# Scandium vacancies: outward shift of the neighbours, defect formation energy and maximum shift of a host atom

For 11 scandium vacancies, the outward shift of the neighbours, defect formation energy and maximum shift of a host atom were obtained from PBE calculations carried out with VASP 6.6.1, and the results are collected in the following table.

```
crystal    crystal structure                                      defect  mean outward shift of neighbours (Å)  defect formation energy (eV)  max. shift of a host atom (Å)
Sc2SeC                   R3m  Sc vacancy (3-fold site), cell of 27 atoms                                  1.85                         0.769                           2.37
ScPt3             Cu3Au type                Sc vacancy, cell of 31 atoms                                 −0.04                         0.859                           0.04
YScAlN3                 C2/m  Sc vacancy (site 1 of 2), cell of 35 atoms                                  0.16                         7.768                           0.19
Sc3InN4               I4/mmm  Sc vacancy (site 1 of 2), cell of 31 atoms                                  0.14                         8.686                           0.17
Sc3In2N5                C2/m  Sc vacancy (site 1 of 2), cell of 29 atoms                                  0.17                         8.701                           0.18
Sc3AlN4                 C2/m  Sc vacancy (site 1 of 2), cell of 31 atoms                                  0.12                         8.930                           0.13
YSc6InN8                Cmmm  Sc vacancy (site 2 of 2), cell of 31 atoms                                  0.13                         9.221                           0.15
Sc6InN7                 Immm  Sc vacancy (site 1 of 3), cell of 27 atoms                                  0.15                         9.284                           0.16
Y3Sc2AlN6               P3m1  Sc vacancy (site 2 of 2), cell of 35 atoms                                  0.17                         9.312                           0.18
YSc4GaN6                P2/m  Sc vacancy (site 2 of 2), cell of 23 atoms                                  0.11                         9.409                           0.31
Sc2AlInO6                 R3  Sc vacancy (site 2 of 2), cell of 39 atoms                                  0.18                        12.446                           0.32
```

As a rule, those crystals whose outward shift of the neighbours is larger also have a maximum shift of a host atom that is larger. An exception is the Sc vacancy in Sc6InN7 compared with the Sc vacancy in YSc4GaN6. Its outward shift of the neighbours is larger: 0.15 Å versus 0.11 Å. Its maximum shift of a host atom is smaller: 0.16 Å versus 0.31 Å. The outward shift of the neighbours is largest for the Sc vacancy in Sc2SeC, with 1.85 Å, and smallest for the Sc vacancy in ScPt3, with −0.04 Å. The energies listed refer to neutral defects and to exchange of atoms with the pure elements.